Point defects in crystals that contain indium compared by change in volume per atom and distance to the site's neighbours

With PET-OMat-S in UPET 0.3.1, we calculate the change in volume per atom and distance to the site's neighbours of 14 point defects in crystals that contain indium and list them below.

| crystal | crystal structure | defect | change in volume (%) | mean distance to neighbours (Å) |
|---|---|---|---|---|
| Mg2In | P-62m | 5.56% Au | -1.484 | 3.1378 |
| AlGaIn3Sb5 | Cm | Cd-doped, cell of 30 atoms | -0.347 | 2.8322 |
| InSb | zinc blende | 12.5% Hg | -0.705 | 2.8311 |
| AlIn2Sb2As | P3m1 | 25% Cd | -0.556 | 2.7414 |
| GaInSbP | R3m | Cd-doped, cell of 28 atoms | 0.157 | 2.7274 |
| GaIn4Sb3As2 | R3m | Mg-doped, cell of 30 atoms | -0.810 | 2.7260 |
| In5Sb2P3 | R3m | 16.7% Si | -2.206 | 2.5740 |
| MgIn4CdS8 | F-43m | 12.5% Zn | -1.171 | 2.5703 |
| AlInP2 | R3m | Hg-doped, cell of 28 atoms | 0.008 | 2.5415 |
| ScGa2InSe6 | P-3m1 | As-doped, cell of 30 atoms | 1.347 | 2.4535 |
| ScIn3N4 | Pm-3m | 25% C | 1.981 | 2.3489 |
| AlGa3In2N6 | P3m1 | Pb-doped, cell of 48 atoms | 0.779 | 2.1785 |
| Ga2InN3 | P6_3mc | C-doped, cell of 36 atoms | 0.529 | 2.0717 |
| AlGa4In3N8 | Pm | 6.25% C | 0.805 | 2.0391 |

Crystals with a larger distance to the site's neighbours mostly have a smaller change in volume per atom. The tendency fails for Cd-doped AlGaIn3Sb5 against In5Sb2P3 with 16.7% Si: the distance to the site's neighbours of Cd-doped AlGaIn3Sb5 is larger (2.8322 Å versus 2.5740 Å), and still its change in volume per atom is larger (-0.347 % versus -2.206 %). We find the largest change in volume per atom for ScIn3N4 with 25% C, at 1.981 %, and the smallest change in volume per atom for In5Sb2P3 with 16.7% Si, at -2.206 %.